Collected below are the Debye temperature and estimated Vickers hardness of 9 crystals of space group P6_3mc, obtained from PBEsol calculations carried out with VASP.

```
crystal   elastic Debye temperature (K)  estimated Vickers hardness (GPa)
SiC                              1145.0                              28.2
Si2GeC3                           952.7                              26.3
Si2SnC3                           754.6                              20.2
SnC                               473.7                              13.4
SiGe                              453.2                               8.6
Ga4SbP3                           367.0                               6.8
SiSn                              320.8                               5.8
Ga4SbAs3                          303.6                               5.7
Ga2InSb3                          218.6                               3.6
```

The highest Debye temperature in the table, 1145.0 K, belongs to SiC, whereas Ga2InSb3 has the lowest, 218.6 K. The ranking by Debye temperature and the ranking by estimated Vickers hardness coincide for every crystal in the table.